## Calculated mean nearest-neighbour distance, transverse speed of sound and elastic constant C44 for crystals with the fluorite structure

For 6 crystals with the fluorite structure, the mean nearest-neighbour distance, transverse speed of sound and elastic constant C44 were calculated with LDA, using SIESTA, and the results are collected in the following table.

```
crystal  mean nearest-neighbour distance (Å)  transverse speed of sound (km/s)  C44 (GPa)
NiSi2                                   2.32                               3.3      79.01
CoGe2                                   2.41                               2.3      42.91
BaF2                                    2.63                               2.3      27.59
BaCl2                                   3.10                               1.9      11.58
IrSi2                                   2.45                               1.6      33.76
PtPb2                                   2.89                               1.1       9.69
```

A tendency can be seen in the table: a higher elastic constant C44 mostly comes with a smaller mean nearest-neighbour distance. Compare BaCl2 with PtPb2. The elastic constant C44 is higher for BaCl2 (11.58 GPa, against 9.69 GPa), while the mean nearest-neighbour distance of BaCl2 is larger (3.10 Å, against 2.89 Å). The elastic constant C44 is highest for NiSi2, at 79.01 GPa, and lowest for PtPb2, at 9.69 GPa.